The following formation energy, band gap on the k-point mesh and lattice parameter a of 6 crystals of space group Fm-3m that contain chlorine come from calculations I ran in VASP with PBE+U. Gaps under 0.1 eV are given as zero. The mean atomic mass column comes from the formula alone, not from the calculations.

| crystal | formation energy (eV/atom) | gap on the k-point mesh (eV) | a (Å) | mean atomic mass (u) |
|---|---|---|---|---|
| Cs2NaGdCl6 | −2.529 | 4.96 | 10.97 | 66 |
| Cs2RbGdCl6 | −2.530 | 4.91 | 11.64 | 72 |
| Rb2LiGdCl6 | −2.484 | 4.81 | 10.53 | 55 |
| Cs2LiGdCl6 | −2.518 | 4.80 | 10.68 | 64 |
| Rb2KGdCl6 | −2.489 | 4.71 | 11.33 | 58 |
| Cs2GdAgCl6 | −2.242 | 3.57 | 10.91 | 74 |

Crystals with a higher formation energy mostly have a smaller band gap on the k-point mesh. The tendency does not hold for Cs2NaGdCl6 and Cs2RbGdCl6. Although Cs2NaGdCl6 has the higher formation energy, −2.529 eV/atom compared with −2.530 eV/atom, its band gap on the k-point mesh of 4.96 eV is larger than the 4.91 eV of Cs2RbGdCl6. The band gap on the k-point mesh is largest for Cs2NaGdCl6 and smallest for Cs2GdAgCl6. Some of these crystals exist only on paper, and calculations of this kind do not show which of them can be made.